The table lists the minimum direct gaps of 11 crystals of space group Cmmm, calculated with PBEsol in FLEUR. The calculations start from structures already relaxed with PBE. The formula alone fixes the mean atomic mass, so it is not a calculated result.

| crystal | minimum direct gap (eV) | mean atomic mass (u) |
|---|---|---|
| MgZnF4 | 4.77 | 27.6 |
| ZrHfO4 | 3.59 | 55.6 |
| BaCaZr2O6 | 3.27 | 45.6 |
| SiGeO4 | 2.66 | 27.5 |
| Zr2HfTiO8 | 2.50 | 44.7 |
| TaAlO4 | 1.82 | 45.3 |
| TiSnO4 | 1.57 | 38.4 |
| ZrGeO4 | 1.22 | 38.0 |
| TiGeO4 | 1.15 | 30.7 |
| TiSiO4 | 1.03 | 23.3 |
| GeSn3O8 | 0.51 | 46.4 |

Knowing the minimum direct gap tells us little about the mean atomic mass here. Of all entries, MgZnF4 reaches the largest minimum direct gap (4.77 eV), while GeSn3O8 stays at the smallest (0.51 eV).

Averaged over the 4 crystals that contain germanium, the minimum direct gap is 1.39 eV. The remaining crystals average 2.65 eV. The minimum direct gap increases steadily along TiSiO4 1.03 eV, TiGeO4 1.15 eV, TiSnO4 1.57 eV, where only one element moves down its group.